## Surface energy and mean nearest-neighbour distance of films that contain scandium

UPET 0.3.1 was used to calculate the surface energy and mean nearest-neighbour distance of 11 films that contain scandium with PET-OMAD-S, and the results were entered in the table.

```
crystal,crystal structure,film,surface energy (J/m²),mean nearest-neighbour distance (Å)
ScAlN2(11-20),P3m1,6.7 Å,1.5,1.887
Sc2SeS2(100),I-4m2,7.6 Å,0.5,2.459
ScAuSi(11-20),P-6m2,6.3 Å,1.5,2.576
ScRuGe(10-10),P-62m,11.9 Å,2.1,2.562
ScBi(110),rock salt,12.6 Å,1.0,2.930
ScGaO3(11-20),R3c,7.7 Å,1.3,1.902
ScTaO4(001),P2/c,10.2 Å,1.4,1.927
Sc2GaN3(110),I4/mmm,6.6 Å,1.1,2.120
ScVSiGe(010),Pmc2_1,15.2 Å,1.9,2.507
Sc3Al2N5(100),C2/m,8.8 Å,3.0,1.995
Sc2ZnPb(110),P4/mmm,7.4 Å,0.9,2.904
```

No crystal in the table exceeded ScBi(110) in mean nearest-neighbour distance, which came to 2.930 Å, and none fell below ScAlN2(11-20), at 1.887 Å. Between the surface energy and the mean nearest-neighbour distance, the table revealed no consistent tendency.